### Computed band gap and mean nearest-neighbour distance for crystals that contain sulfur

Using VASP 6.6.1 with PBE, the band gap and mean nearest-neighbour distance were calculated for 9 crystals that contain sulfur, and the results are collected below.

| crystal | band gap (eV) | mean nearest-neighbour distance (Å) |
|---|---|---|
| MgFeS2O8 (Amm2) | 0.22 | 1.574 |
| Si2Ge2SN4O (Cm) | 3.32 | 1.784 |
| Li4GeCS6 (Cm) | 1.27 | 2.094 |
| TiPbSO2 (P4/mmm) | 0.26 | 2.251 |
| Pd4TeS7 (R3) | 0.00 | 2.255 |
| MgCuS2 (P-6m2) | 0.00 | 2.342 |
| Li2GePbS4 (C2/m) | 0.00 | 2.489 |
| YTaS2 (R-3m) | 0.00 | 2.598 |
| Cs2TaNbS6 (Fm-3m) | 0.00 | 2.668 |

- The mean nearest-neighbour distance ranges from 1.574 Å for MgFeS2O8 to 2.668 Å for Cs2TaNbS6.
- The table shows band gap and mean nearest-neighbour distance moving in opposite directions: where the band gap is larger, the mean nearest-neighbour distance is mostly smaller.
- The tendency does not hold for Li4GeCS6 and MgFeS2O8. Although Li4GeCS6 has a larger band gap (1.27 eV, against 0.22 eV for MgFeS2O8), its mean nearest-neighbour distance of 2.094 Å is larger than the 1.574 Å of MgFeS2O8.